Calculated density of states near the Fermi level, degree of spin polarisation near the Fermi level and net spin moment per atom of crystals that contain carbon

The table below lists the density of states near the Fermi level, degree of spin polarisation near the Fermi level and net spin moment per atom of 8 crystals that contain carbon, as calculated with LDA in FLEUR MaX-R8.1. Before these calculations, the structures were relaxed with PBE. The mean atomic mass needs no calculation of this kind, since it follows from the formula alone.

```
crystal    structure  DOS within 0.2 eV of the Fermi level (states/eV per atom)  mean atomic mass (u)  degree of spin polarisation (%)  net moment per atom (μB)
FeBC           P-6m2                                                       0.41                  26.2                               66                      0.88
Fe4C           Pm-3m                                                       1.11                  47.1                               63                      1.56
CrMoC2          R-3m                                                       0.79                  43.0                               33                      0.35
Mn6AlGaC2      Fm-3m                                                       0.80                  45.0                               29                      0.74
Gd3AlC         Pm-3m                                                       0.53                 102.1                               17                      4.25
Co3SnC         Pm-3m                                                       1.03                  61.5                               10                      0.18
SrFeCO2       P4/mmm                                                       0.41                  37.5                                9                      0.33
Hf3VCN3         Amm2                                                       0.43                  80.1                                3                      0.03
```

On the whole, the degree of spin polarisation near the Fermi level is higher where the net spin moment per atom is larger, though the tendency is not without exceptions. An exception is Gd3AlC: its net spin moment per atom is larger than that of FeBC (4.25 μB against 0.88 μB), yet its degree of spin polarisation near the Fermi level is lower (17 % against 66 %). Looking down the column for degree of spin polarisation near the Fermi level, we find the highest value for FeBC (66 %) and the lowest for Hf3VCN3 (3 %). If we separate the 3 crystals that contain iron from the rest, we find a mean degree of spin polarisation near the Fermi level of 46 % for them and of 18 % for the others.